**Comparing lattice parameter b and band gap in crystals of space group Pm that contain sulfur**

Here we have 9 crystals of space group Pm that contain sulfur, and for each one the table lists the lattice parameter b and band gap, all calculated with LDA in VASP. Band gaps from LDA usually come out smaller than measured ones.

| crystal | b (Å) | band gap (eV) |
|---|---|---|
| Zn5Hg3S8 | 3.8556 | 0.7 |
| MgZnCd4Se3S3 | 4.0819 | 1.0 |
| In4SeS3 | 3.9627 | 0.5 |
| W4Se5S3 | 3.2061 | 0.8 |
| Zn8Cd2TeSe4S5 | 3.9438 | 0.9 |
| Th2Se3S3 | 4.1564 | 1.3 |
| Ta3VS10 | 4.7260 | 0.0 |
| Sn2SeS3 | 3.6823 | 0.8 |
| Zn5Cd3S8 | 3.8478 | 1.5 |

Sorting these crystals by band gap tells us nothing clear about their lattice parameter b.